**Refractive index, density and minimum optical phonon frequency results for crystals of space group Fm-3m**

The table below lists the refractive index, density and minimum optical phonon frequency of 13 crystals of space group Fm-3m, calculated with PBEsol in the unnamed plane-wave code.

| crystal | long-wavelength refractive index | density (g/cm³) | min. optical phonon at Γ (cm⁻¹) |
|---|---|---|---|
| CaZrF6 | 1.41 | 2.643 | 30.3 |
| K2NaAlF6 | 1.42 | 3.003 | 39.6 |
| Cs2ZrF6 | 1.47 | 4.011 | −31.1 |
| Cs3AlF6 | 1.53 | 4.575 | −46.5 |
| SiF3 | 1.56 | 2.421 | −49.8 |
| Ba2LaSbO6 | 2.10 | 6.532 | −123.2 |
| Cs2SeBr6 | 2.12 | 4.499 | 37.9 |
| Cs2HfI6 | 2.12 | 5.234 | 14.3 |
| Sr2NbInO6 | 2.16 | 5.873 | −175.5 |
| Ba2TaAlO6 | 2.17 | 7.682 | 135.1 |
| Ca2TiSnO6 | 2.22 | 4.683 | −225.6 |
| Ba2TiSnO6 | 2.31 | 6.742 | 120.2 |
| Ba2ZrTiO6 | 2.38 | 6.273 | 109.6 |

The highest density in the table belonged to Ba2TaAlO6, at 7.682 g/cm³, and the lowest to SiF3, at 2.421 g/cm³. Crystals with a higher refractive index generally had a higher density as well. The trend did not hold for Ca2TiSnO6 compared with Ba2LaSbO6. Although Ca2TiSnO6 had the higher refractive index (2.22 versus 2.10), its density (4.683 g/cm³) was lower than that of Ba2LaSbO6 (6.532 g/cm³). Of the entries, 4 contain barium. Their mean density was 6.807 g/cm³, against 4.105 g/cm³ for the others.

Where the table listed a negative phonon frequency, this stood for an imaginary frequency. The structure in question was therefore not stable as given.